The table below lists the minimum direct gap, ionisation energy and electron affinity of 18 films with (11-20) faces, calculated with WC in SIESTA 5.4.2. All structures used here were relaxed beforehand with PBEsol.

| crystal | crystal structure | film | minimum direct gap (eV) | ionisation energy (eV) | electron affinity (eV) |
|---|---|---|---|---|---|
| CdGeN2(11-20) | P3m1 | 6.6 Å | 0.3 | 5.140 | 4.9 |
| ScAlN2(11-20) | R-3m | 9.1 Å | 1.3 | 3.592 | 2.8 |
| VGaC2(11-20) | P6_3mc | 6.6 Å | 0.6 | 4.375 | 3.9 |
| Ga5SbAs4(11-20) | R3m | 6.1 Å | 0.3 | 4.886 | 4.7 |
| Ga3AlAs4(11-20) | P3m1 | 4.0 Å | 1.9 | 5.532 | 3.7 |
| LiNbO3(11-20) | R3c | 10.3 Å | 3.0 | 6.872 | 3.8 |
| GaAlAs2(11-20) | P3m1 | 6.0 Å | 1.3 | 5.312 | 4.5 |
| ZnBe3Se2S2(11-20) | R3m | 7.2 Å | 2.9 | 6.064 | 3.6 |
| La2SO2(11-20) | P-3m1 | 8.0 Å | 2.6 | 3.937 | 1.5 |
| CdSiN2(11-20) | R3m | 9.4 Å | 0.4 | 4.907 | 4.5 |
| MgCdTe2(11-20) | P3m1 | 4.6 Å | 2.9 | 5.751 | 2.8 |
| GaN(11-20) | wurtzite | 11.1 Å | 1.9 | 5.865 | 4.0 |
| AlGaPN(11-20) | P3m1 | 5.2 Å | 1.3 | 5.304 | 4.3 |
| Ga5As4P(11-20) | R3m | 4.0 Å | 1.9 | 5.207 | 3.6 |
| Si3Sn(11-20) | R3m | 4.0 Å, H-capped | 2.0 | 4.996 | 3.0 |
| MgCd4Te2Se3(11-20) | R3m | 6.6 Å | 1.8 | 5.548 | 3.7 |
| SnPb4TeSe4(11-20) | R3m | 8.7 Å | 0.9 | 4.571 | 3.7 |
| Y2ScAlO6(11-20) | P-6m2 | 7.0 Å | 3.3 | 5.001 | 1.8 |

The 3 crystals that contain oxygen have a mean minimum direct gap of 3.0 eV, compared with 1.4 eV for the remainder. In general, a larger electron affinity is accompanied by a smaller minimum direct gap. One departure from the trend involves LiNbO3(11-20) and ScAlN2(11-20): LiNbO3(11-20) has the larger electron affinity of the two (3.8 eV versus 2.8 eV) but the larger minimum direct gap (3.0 eV versus 1.3 eV). GaN(11-20) and SnPb4TeSe4(11-20) likewise do not follow the tendency. With 4.0 eV, the electron affinity of GaN(11-20) is larger than the 3.7 eV of SnPb4TeSe4(11-20), but its minimum direct gap (1.9 eV) is larger than that of SnPb4TeSe4(11-20) (0.9 eV).